Each row of the table is one of 13 crystals that contain aluminium, and the columns give its volume per atom and minimum direct gap. The numbers were calculated in CP2K 2026.2 with PBE.

| crystal | structure | volume per atom (Å³) | minimum direct gap (eV) |
|---|---|---|---|
| AlInO3 | P6_3/mmc | 11.33 | 2.363 |
| Al2GaInSb4 | Pmm2 | 31.88 | 0.286 |
| AlInP2 | P-4m2 | 23.58 | 1.553 |
| Al4BiSbP2 | Pmm2 | 25.79 | 0.274 |
| AlGa2In2N5 | I-4m2 | 13.25 | 0.701 |
| Sc2Al3InN6 | C2/m | 10.50 | 2.018 |
| TaAlPb2O6 | P4/mmm | 12.55 | 1.512 |
| LuAl3O6 | R3 | 9.81 | 4.981 |
| GaAl3As4 | Pmm2 | 23.76 | 1.262 |
| AlAgS2 | P3m1 | 18.63 | 1.793 |
| Al3GaAs2P2 | Pm | 22.27 | 1.598 |
| AlGaBAs3 | P3m1 | 20.51 | 0.163 |
| CaZrAl2O6 | P4/mmm | 10.02 | 2.434 |

Al2GaInSb4 has the largest volume per atom in the table, at 31.88 Å³. The smallest volume per atom belongs to LuAl3O6, at 9.81 Å³. The minimum direct gap and the volume per atom mostly move in opposite directions: a larger minimum direct gap usually comes with a smaller volume per atom. AlInP2 and AlGa2In2N5 are an example where the tendency fails: the minimum direct gap of AlInP2 is larger (1.553 eV against 0.701 eV), and still its volume per atom, 23.58 Å³, is larger than the 13.25 Å³ found for AlGa2In2N5. A further exception is GaAl3As4. Its minimum direct gap is larger than that of AlGaBAs3 (1.262 eV against 0.163 eV), but its volume per atom is larger (23.76 Å³ against 20.51 Å³). The mean volume per atom is 10.93 Å³ among the 4 crystals that contain oxygen and 21.13 Å³ among the others. Densities from PBE are usually slightly too low, because the volumes it gives are slightly larger than measured.